Crystals that contain cobalt: density, bulk modulus, elastic constant C33 and volume per atom

For 16 crystals that contain cobalt, the density, bulk modulus, elastic constant C33 and volume per atom were calculated with MACE-MPA-0 in MACE. The values are given below.

\begin{tabular}{lrrrrr}
\hline
crystal & structure & density (g/cm³) & bulk modulus (GPa) & C33 (GPa) & volume per atom (Å³) \\
\hline
Li4In2CoCu & R3m & 5.07 & 46.9 & 104 & 15.566 \\
MgCdCoO3 & P3m1 & 4.91 & 105.7 & 161 & 13.731 \\
InFeCo2 & P4/mmm & 8.89 & 146.5 & 160 & 13.479 \\
MnCoPd6 & P4/mmm & 10.39 & 148.6 & 193 & 15.034 \\
AlCoCu2 & P4mm & 7.41 & 152.4 & 207 & 11.930 \\
CoPd2IrGe2 & P4/nmm & 11.19 & 154.9 & 233 & 15.070 \\
LuCo4Ni & P-6m2 & 9.64 & 165.1 & 286 & 13.475 \\
Fe6CoPd5 & P4/mmm & 9.40 & 168.8 & 232 & 13.626 \\
TiCo2Ag & P4/mmm & 8.54 & 171.6 & 238 & 13.294 \\
HfAlCo2 & P4/mmm & 9.87 & 174.8 & 276 & 13.604 \\
Co2Ni3Si10 & I4/mmm & 4.82 & 186.0 & 238 & 13.206 \\
Fe3Co2Pt & P4/mmm & 10.60 & 192.1 & 239 & 12.540 \\
ZrCo6Si6 & P6/mmm & 6.50 & 202.5 & 464 & 12.054 \\
TaAlCo2 & P4/mmm & 10.41 & 206.8 & 259 & 12.991 \\
Co4Ir & I4/mmm & 12.05 & 224.2 & 300 & 11.794 \\
Co3IrSi4 & R3 & 8.71 & 251.5 & 436 & 11.468 \\
\hline
\end{tabular}

The highest elastic constant C33 in the table is found for ZrCo6Si6 (464 GPa), the lowest for Li4In2CoCu (104 GPa). Where the elastic constant C33 is higher, the bulk modulus is mostly higher too. An exception is LuCo4Ni: its elastic constant C33 is higher than that of Co2Ni3Si10 (286 GPa against 238 GPa), yet its bulk modulus is lower (165.1 GPa against 186.0 GPa). Averaged over the 3 crystals that contain silicon, the elastic constant C33 is 379 GPa. Over the remaining crystals it is 222 GPa. Whether each of these crystals can actually be made is not established by such calculations, and some are known only on paper.